**Work function, mean nearest-neighbour distance and density of states near the Fermi level in a set of films that contain molybdenum**

This table covers 13 films that contain molybdenum. For each crystal it gives the work function, mean nearest-neighbour distance and density of states near the Fermi level. The values come from calculations with r2SCAN, run in the unnamed plane-wave code.

\begin{tabular}{lrrrrr}
\hline
crystal & crystal structure & film & work function (eV) & mean nearest-neighbour distance (Å) & DOS within 0.2 eV of the Fermi level (states/eV per atom) \\
\hline
W4Mo(0001) & R-3m & 9.1 Å & 4.2 & 2.58 & 0.7 \\
VMoC(100) & I-4m2 & 4.2 Å & 4.1 & 2.06 & 0.7 \\
NbMo5(100) & P2/m & 8.3 Å & 3.9 & 2.58 & 0.7 \\
Ti3Mo3C2N4(10-10) & – & 7 Å, C at the surface & 4.4 & 2.08 & 0.5 \\
Nb2Mo9(111) & – & 10 Å, Nb at the surface & 3.6 & 2.64 & 0.9 \\
WMoSi4(100) & Cmmm & 4.5 Å & 4.2 & 2.52 & 0.6 \\
TiMo3C2N2(11-20) & P-3m1 & 5.7 Å & 3.9 & 2.03 & 0.5 \\
WMoN(110) & Imma & 6.0 Å & 4.3 & 2.00 & 0.8 \\
WMoN2(110) & Pmm2 & 7.0 Å & 3.8 & 2.08 & 0.5 \\
TiMo(010) & Cmmm & 16.4 Å & 4.7 & 2.66 & 1.1 \\
NbMoN2(11-20) & P3m1 & 4.4 Å & 3.7 & 2.06 & 0.5 \\
Ta3WMo2(010) & Amm2 & 9.6 Å & 3.9 & 2.61 & 0.9 \\
Mo2O3(11-20) & R-3c & 9.3 Å & 4.0 & 2.01 & 0.3 \\
\hline
\end{tabular}

TiMo(010) has the largest mean nearest-neighbour distance in the table, at 2.66 Å. WMoN(110) has the smallest, at 2.00 Å. The table shows a tendency. The density of states near the Fermi level mostly grows with the mean nearest-neighbour distance. Ti3Mo3C2N4(10-10) and WMoN(110) go against this tendency. The mean nearest-neighbour distance of Ti3Mo3C2N4(10-10) is larger, at 2.08 Å against 2.00 Å. Yet its density of states near the Fermi level is lower, at 0.5 states/eV per atom against 0.8 states/eV per atom. Compare WMoN(110) with Mo2O3(11-20). Their mean nearest-neighbour distance is close, at 2.00 Å and 2.01 Å. Their density of states near the Fermi level is clearly different, at 0.8 states/eV per atom and 0.3 states/eV per atom.